# Crystals of two elements: calculated density and mean nearest-neighbour distance

For 12 crystals of two elements I calculated the density and mean nearest-neighbour distance with vdW-DF3-opt1, using Quantum ESPRESSO. The results are in the table. I took the mean atomic mass directly from the formula, as it did not come out of the calculations.

```
crystal    structure  density (g/cm³)  mean nearest-neighbour distance (Å)  mean atomic mass (u)
ZrO2          P2_1/c              5.8                                 2.09                  41.1
SnO2            Pbca              6.5                                 2.06                  50.2
AlAs     zinc blende              3.7                                 2.46                  51.0
WO3           P4/ncc              7.2                                 1.84                  58.0
Cu7Si          Fm-3m              8.6                                 2.53                  59.1
HfO2        P4_2/nmc             10.7                                 2.06                  70.2
HfS2       CdI2 type              6.2                                 2.54                  80.9
Sb2Se3         P-3m1              5.8                                 2.84                  96.1
InPd5          P-62m             11.6                                 2.78                 107.8
Sb2Te3         P-3m1              6.3                                 3.04                 125.3
VW2           I4/mmm             15.7                                 2.66                 139.5
TaPd          P4/nmm             14.7                                 2.69                 143.7
```

There was a general tendency for a higher mean atomic mass to go with a larger mean nearest-neighbour distance. This did not hold for WO3 compared with ZrO2. With a higher mean atomic mass of 58.0 u against 41.1 u, WO3 still had a smaller mean nearest-neighbour distance, 1.84 Å against 2.09 Å. With almost equal mean atomic mass, 58.0 u for WO3 and 59.1 u for Cu7Si, the two still differed clearly in mean nearest-neighbour distance, 1.84 Å against 2.53 Å. The smallest mean nearest-neighbour distance belonged to WO3 (1.84 Å) and the largest mean nearest-neighbour distance to Sb2Te3 (3.04 Å).